**Computed band gap and mean nearest-neighbour distance of films that contain zinc**

For 12 films that contain zinc, the table gives the band gap and mean nearest-neighbour distance. These values come from calculations with r2SCAN, carried out in the unnamed plane-wave code.

```json
[
  {"crystal": "Mg5Zn2O7(110)", "crystal structure": "–", "film": "10 Å, Zn at the surface", "band gap (eV)": 1.74, "mean nearest-neighbour distance (Å)": 2.0581},
  {"crystal": "ZnTe(11-20)", "crystal structure": "P6_422", "film": "5.0 Å", "band gap (eV)": 1.38, "mean nearest-neighbour distance (Å)": 2.5749},
  {"crystal": "Mg2ZnAg(110)", "crystal structure": "Heusler", "film": "7.0 Å", "band gap (eV)": 0.00, "mean nearest-neighbour distance (Å)": 2.8244},
  {"crystal": "ZnCd2Te3(100)", "crystal structure": "Imm2", "film": "8.9 Å", "band gap (eV)": 1.97, "mean nearest-neighbour distance (Å)": 2.6762},
  {"crystal": "ZnAlPS(11-20)", "crystal structure": "–", "film": "13 Å, P at the surface", "band gap (eV)": 2.17, "mean nearest-neighbour distance (Å)": 2.2974},
  {"crystal": "ZnCN2(110)", "crystal structure": "I-42d", "film": "15.5 Å", "band gap (eV)": 3.41, "mean nearest-neighbour distance (Å)": 1.4007},
  {"crystal": "Zn2Ag(10-10)", "crystal structure": "P6_3/mmc", "film": "4.4 Å", "band gap (eV)": 0.00, "mean nearest-neighbour distance (Å)": 2.6064},
  {"crystal": "Mg3ZnIn2(010)", "crystal structure": "P-62m", "film": "14.9 Å", "band gap (eV)": 0.00, "mean nearest-neighbour distance (Å)": 2.9594},
  {"crystal": "InGaZnO4(11-20)", "crystal structure": "R3m", "film": "6.6 Å", "band gap (eV)": 2.11, "mean nearest-neighbour distance (Å)": 1.9316},
  {"crystal": "Zn3Ru(100)", "crystal structure": "–", "film": "7 Å, Zn at the surface", "band gap (eV)": 0.00, "mean nearest-neighbour distance (Å)": 2.5482},
  {"crystal": "K4ZnP2(11-20)", "crystal structure": "R-3m", "film": "14.2 Å", "band gap (eV)": 0.81, "mean nearest-neighbour distance (Å)": 2.7793},
  {"crystal": "ZnGeO3(10-11)", "crystal structure": "R-3", "film": "12.4 Å", "band gap (eV)": 2.41, "mean nearest-neighbour distance (Å)": 1.8429}
]
```

On the whole, crystals with a larger band gap have a smaller mean nearest-neighbour distance, though there are exceptions. The tendency does not always hold. For ZnCd2Te3(100) the band gap is 1.97 eV, for Zn3Ru(100) it is 0.00 eV. The mean nearest-neighbour distance of ZnCd2Te3(100) is 2.6762 Å, which is larger than the 2.5482 Å of Zn3Ru(100).